# Crystals that contain potassium compared by volume per atom and density

For 10 crystals that contain potassium, the volume per atom and density were calculated with PBEsol using the unnamed code, and the results are collected below. Unlike the other columns, the mean atomic mass is not computed but simply read off from the formula.

<table>
<tr><th>crystal</th><th>structure</th><th>mean atomic mass (u)</th><th>volume per atom (Å³)</th><th>density (g/cm³)</th></tr>
<tr><td>KCdCO3F</td><td>P-6c2</td><td>32.9</td><td>14.51</td><td>3.77</td></tr>
<tr><td>KZn</td><td>Fd-3m</td><td>52.2</td><td>29.41</td><td>2.95</td></tr>
<tr><td>K4TaNb3O12</td><td>Cmmm</td><td>40.4</td><td>12.67</td><td>5.30</td></tr>
<tr><td>KAg</td><td>CsCl type</td><td>73.5</td><td>31.63</td><td>3.86</td></tr>
<tr><td>KS</td><td>P-62m</td><td>35.6</td><td>29.51</td><td>2.00</td></tr>
<tr><td>KI</td><td>CsCl type</td><td>83.0</td><td>37.91</td><td>3.64</td></tr>
<tr><td>K2Sn2O3</td><td>R-3m</td><td>51.9</td><td>21.07</td><td>4.09</td></tr>
<tr><td>KLi</td><td>WC type</td><td>23.0</td><td>43.86</td><td>0.87</td></tr>
<tr><td>KBr</td><td>P-3m1</td><td>59.5</td><td>35.25</td><td>2.80</td></tr>
<tr><td>K3Pd</td><td>Cu3Au type</td><td>55.9</td><td>37.01</td><td>2.51</td></tr>
</table>

KLi has the largest volume per atom in the table, at 43.86 Å³, and K4TaNb3O12 the smallest, at 12.67 Å³. A larger volume per atom tends to come with a lower density in this table.

KI and KS go against this: KI has a volume per atom of 37.91 Å³ and KS one of 29.51 Å³, but the density is 3.64 g/cm³ for KI and 2.00 g/cm³ for KS, so that of KI is higher. The atoms in KI are heavier on average than those in KS, with 83.0 u against 35.6 u. That is why KI ends up denser despite its larger volume per atom, since density is mean atomic mass over volume per atom. The same break in the trend shows up for KAg and KZn. Although KAg has the larger volume per atom of the two (31.63 Å³ versus 29.41 Å³), its density (3.86 g/cm³) is higher than that of KZn (2.95 g/cm³). Compared with KZn, KAg has more volume per atom, yet it is denser. That is because its atoms weigh more on average, 73.5 u against 52.2 u. Density is mean atomic mass over volume per atom, and here the mass term wins. The 3 crystals that contain oxygen have a mean volume per atom of 16.08 Å³, the others one of 34.94 Å³.